## Crystals that contain barium: band gap, density and volume per atom

We calculated the band gap, density and volume per atom of 10 crystals that contain barium. The method was PBE, and the program was CP2K. Unlike the other columns, the mean atomic mass is not computed. It is fixed by the composition.

```
crystal       structure  band gap (eV)  mean atomic mass (u)  density (g/cm³)  volume per atom (Å³)
Ba6Sr6Pb4S3O       Fmm2            0.0                 114.5              4.8                39.226
Ba2TaSnO6        P4/mmm            0.0                  67.0              7.3                15.275
BaSrFeBiO6        F-43m            0.0                  58.6              6.7                14.593
BaCaNb2O6        P4/mmm            0.0                  45.9              5.6                13.696
Ba4Sb2O          I4/mmm            0.6                 115.5              5.1                37.920
BaHfAg2O4          C2/m            2.0                  74.4              6.7                18.511
BaSrZrPbO6        F-43m            2.0                  61.9              6.6                15.639
Ba3ZrSn2O9        P-3m1            2.0                  59.0              6.5                15.096
BaSrZrTiO6          I-4            2.3                  46.0              5.5                13.814
Ba2CdWO6          Fm-3m            3.2                  66.7              7.3                15.172
```

Sorting by volume per atom roughly sorts the crystals by mean atomic mass as well. Where the volume per atom is larger, the mean atomic mass is usually higher. Ba6Sr6Pb4S3O and Ba4Sb2O run against this trend. Ba6Sr6Pb4S3O has the larger volume per atom (39.226 Å³ against 37.920 Å³). Yet its mean atomic mass is lower, at 114.5 u against 115.5 u. Of all crystals listed, Ba6Sr6Pb4S3O has the largest volume per atom (39.226 Å³). BaCaNb2O6 has the smallest volume per atom (13.696 Å³).

Measured band gaps are usually larger than those obtained with PBE.